Comparing defect formation energy, outward shift of the neighbours, maximum gap near the Fermi level and maximum atomic spin moment among point defects in crystals that contain sulfur

The table below lists the calculated defect formation energy, outward shift of the neighbours, maximum gap near the Fermi level and maximum atomic spin moment of 9 point defects in crystals that contain sulfur, obtained with r2SCAN in the unnamed code.

| crystal | crystal structure | defect | defect formation energy (eV) | mean outward shift of neighbours (Å) | max. gap near the Fermi level (eV) | max. spin moment of an atom (μB) |
|---|---|---|---|---|---|---|
| CsFeS2 | Immm | Fe vacancy, cell of 31 atoms | 4.4 | -0.049 | 0.4 | 3.3 |
| FeS2 | Pnnm | Fe vacancy, cell of 47 atoms | 3.0 | 0.054 | 0.6 | 0.6 |
| TiS3 | – | S vacancy (4-fold site), sheet, cell of 31 atoms | 2.7 | 0.136 | 0.7 | 0.3 |
| Rb2MnS2 | Ibam | S vacancy, cell of 29 atoms | 4.5 | -0.149 | 0.9 | 4.2 |
| SnPS3 | Pc | S-on-P antisite (site 2 of 2), cell of 40 atoms | 2.9 | 0.168 | 1.2 | 0.4 |
| Li3PS4 | I-42m | P-on-S antisite, cell of 32 atoms | 2.7 | 0.042 | 1.6 | 0.3 |
| NaCrS2 | R-3m | Na vacancy, cell of 27 atoms | 2.9 | 0.011 | 1.7 | 2.8 |
| KBiS2 | R-3m | Bi vacancy, cell of 27 atoms | 4.8 | 0.182 | 2.0 | 0.2 |
| MgS | P6_3mc | Mg vacancy (site 3 of 4), cell of 63 atoms | 3.0 | 0.220 | 3.0 | 0.4 |

There is a general trend for the maximum atomic spin moment to be smaller where the outward shift of the neighbours is larger. The S-on-P antisite in SnPS3 does not fit this tendency: its outward shift of the neighbours is larger than that of the P-on-S antisite in Li3PS4 (0.168 Å against 0.042 Å), yet its maximum atomic spin moment is larger (0.4 μB against 0.3 μB).

Each defect is treated as neutral, and its energy is for atoms exchanged with the pure elements.